**Table of maximum atomic spin moment, change in volume per atom and distance to the site's neighbours for point defects in crystals that contain tin**

For 9 point defects in crystals that contain tin I have put together the maximum atomic spin moment, change in volume per atom and distance to the site's neighbours below. None of these numbers are measured. They come from HSE06 calculations run in the unnamed plane-wave code.

```
crystal     crystal structure                      defect  max. spin moment of an atom (μB)  change in volume (%)  mean distance to neighbours (Å)
Cu3Sn                P6_3/mmc  Fe-doped, cell of 24 atoms                              3.55                −2.057                           2.6845
Cu2ZnSnSe4              I-42m  Nb-doped, cell of 40 atoms                              0.74                −0.340                           2.4808
Sn                    diamond                    12.5% Fe                              3.64                −4.546                           2.6905
AuSn                NiAs type   V-doped, cell of 32 atoms                              2.81                −0.700                           2.8350
SnS2                    Fd-3m  Mo-doped, cell of 48 atoms                              1.50                −0.318                           2.4614
Au5Sn                     R32  Mn-doped, cell of 24 atoms                              4.61                −0.032                           2.9382
SnO2                   rutile                    6.25% Na                              0.62                 1.975                           2.2188
Sr2SnO4                  Cmce   V-doped, cell of 28 atoms                              0.85                −2.549                           1.9442
CaSnO3                    R-3  Bi-doped, cell of 40 atoms                              0.17                 1.585                           2.2248
```

Of the crystals in the table, Mn-doped Au5Sn has the largest maximum atomic spin moment (4.61 μB) and Bi-doped CaSnO3 the smallest maximum atomic spin moment (0.17 μB). As a rough guide, the crystals whose distance to the site's neighbours is larger are mostly also the ones whose maximum atomic spin moment is larger. The tendency does not hold for Bi-doped CaSnO3 and V-doped Sr2SnO4. Although Bi-doped CaSnO3 has a larger distance to the site's neighbours (2.2248 Å against 1.9442 Å), its maximum atomic spin moment (0.17 μB) is smaller than that of V-doped Sr2SnO4 (0.85 μB). If you separate out the 3 crystals that contain oxygen, their mean maximum atomic spin moment is 0.55 μB, compared with 2.81 μB for the rest.